**Computed band gaps for crystals of space group Pmc2_1**

For 14 crystals of space group Pmc2_1, the table gives the band gaps. These are calculated values, obtained with LDA in GPAW. Before these calculations, all structures had been relaxed with rev-vdW-DF2. The mean atomic mass is included for reference and follows from the formula, not from any calculation.

```
crystal  mean atomic mass (u)  band gap (eV)
WMoTe3S                   116            0.6
GeSnSeS                    76            0.4
PbSnS2                     98            0.7
HfWO5                      63            0.9
WMoO6                      47            1.3
TiWO5                      45            1.2
Sn2AsI                    110            0.0
GeSnTeS                    88            0.2
Sn2TeSe                   111            0.4
GeSnO2                     56            0.7
Pb2TeSe                   155            0.4
GeSnTe2                   112            0.0
MoCl2O2                    40            1.9
Ge2TeS                     76            0.7
```

The 5 crystals that contain oxygen have a mean band gap of 1.2 eV, and the others one of 0.4 eV. The band gap and the mean atomic mass tend to move in opposite directions, so a larger band gap usually comes with a lower mean atomic mass. Compare WMoTe3S and GeSnTeS. The band gap is larger for WMoTe3S (0.6 eV against 0.2 eV), but the mean atomic mass of WMoTe3S is higher (116 u against 88 u), contrary to the trend.